### Survey of maximum gap near the Fermi level and substitution energy across point defects in crystals that contain lutetium

Listed below are 7 point defects in crystals that contain lutetium together with their maximum gap near the Fermi level and substitution energy, each obtained from a PBE calculation in Quantum ESPRESSO.

| crystal | crystal structure | defect | max. gap near the Fermi level (eV) | substitution energy (eV) |
|---|---|---|---|---|
| Lu2CdS4 | spinel | Tl-doped, cell of 28 atoms | 0.42 | 1.24 |
| LuBi2ClO4 | P4/mmm | Se-doped, cell of 32 atoms | 1.02 | 2.53 |
| LuAl2GaO6 | R3 | Si-doped, cell of 40 atoms | 3.50 | 1.06 |
| LuYO3 | P3m1 | Zr-doped, cell of 30 atoms | 3.96 | 2.35 |
| LaLuO3 | P3m1 | Sc-doped, cell of 30 atoms | 3.98 | 0.64 |
| LuTaO4 | P2/c | Sc-doped, cell of 24 atoms | 4.28 | 0.68 |
| LuScSi2O7 | C2 | F-doped, cell of 33 atoms | 4.75 | 2.39 |

The maximum gap near the Fermi level and the substitution energy do not appear to be related in any consistent way here. Zr-doped LuYO3 and Sc-doped LaLuO3 have almost the same maximum gap near the Fermi level (3.96 eV and 3.98 eV) but a clearly different substitution energy (2.35 eV and 0.64 eV). In terms of substitution energy, Se-doped LuBi2ClO4 (2.53 eV) and Sc-doped LaLuO3 (0.64 eV) mark the two ends of the range. Defect energies are given for neutral defects, with atoms exchanged with the pure elements.